Calculated volume per atom and bulk modulus of crystals of three elements

For each of 9 crystals of three elements, the table gives volume per atom and bulk modulus. Values are results of PET-OMat-S calculations carried out with UPET 0.3.1.

```
crystal	volume per atom (Å³)	bulk modulus (GPa)
FeCo6Ni (Pm)	10.96	173.8
FeCoNi2 (P4/mmm)	11.00	188.0
MnFeNi2 (Pmmm)	11.72	128.9
V6SnSb (Pm-3)	15.16	153.2
Nb3IrSi4 (Pm)	15.20	186.6
NiPd3Ge4 (Pm)	15.92	121.6
ZrHfSi3 (Cc)	16.54	132.2
Mg2ScTa (Pmm2)	20.85	69.6
LaCdIr (P-62m)	23.42	88.8
```

LaCdIr has the largest volume per atom in this set (23.42 Å³). The smallest value is that of FeCo6Ni (10.96 Å³). The volume per atom and the bulk modulus broadly move in opposite directions: a larger volume per atom usually comes with a lower bulk modulus. Nb3IrSi4 and MnFeNi2 do not follow this tendency. Nb3IrSi4 has the larger volume per atom (15.20 Å³ against 11.72 Å³), but its bulk modulus (186.6 GPa) is higher than that of MnFeNi2 (128.9 GPa). A mean volume per atom of 11.23 Å³ is found for the 3 crystals that contain iron, and one of 17.85 Å³ for the rest.